The following entries cover 6 crystals with the zinc-blende structure that contain carbon. Their Poisson's ratio and longitudinal speed of sound are calculated values, obtained with PET-OMat-S in UPET.

| crystal | Poisson's ratio | longitudinal speed of sound (km/s) |
|---|---|---|
| TiC | 0.36 | 7.78 |
| ZrC | 0.36 | 6.04 |
| GeC | 0.16 | 7.82 |
| SnC | 0.20 | 5.97 |
| SiC | 0.16 | 12.01 |
| TaC | 0.38 | 5.12 |

As a rule, though not without exceptions, the crystals whose Poisson's ratio is higher have the lower longitudinal speed of sound. Compared with SnC, TiC has the higher Poisson's ratio (0.36 against 0.20) and yet the higher longitudinal speed of sound (7.78 km/s against 5.97 km/s).